Using MACE-MPA-0 in MACE, the density and lattice parameter a were calculated for 8 crystals of space group Pmmm that contain sulfur, and the results are tabulated below. The mean atomic mass is not a calculated result but follows from the formula. These results say nothing about whether every crystal listed can be made, and some of them exist only on paper.

| crystal | density (g/cm³) | mean atomic mass (u) | a (Å) |
|---|---|---|---|
| CaMgSO | 2.5 | 28 | 3.712 |
| MnGe3S4 | 4.3 | 50 | 3.773 |
| Ge3SnS4 | 4.5 | 58 | 3.916 |
| YCd4SbS3O | 5.4 | 77 | 4.905 |
| Cd4Se3S | 6.5 | 90 | 4.018 |
| Sn4Se3S | 5.7 | 93 | 4.243 |
| Cd4TeSe2S | 6.6 | 96 | 4.063 |
| Pb4Se3S | 7.7 | 137 | 4.369 |

Where the lattice parameter a is larger, the mean atomic mass is mostly higher too. For YCd4SbS3O and Cd4TeSe2S the order is different: YCd4SbS3O has the larger lattice parameter a (4.905 Å versus 4.063 Å), while its mean atomic mass (77 u) is lower than that of Cd4TeSe2S (96 u). YCd4SbS3O has the largest lattice parameter a (4.905 Å), while CaMgSO has the smallest lattice parameter a (3.712 Å).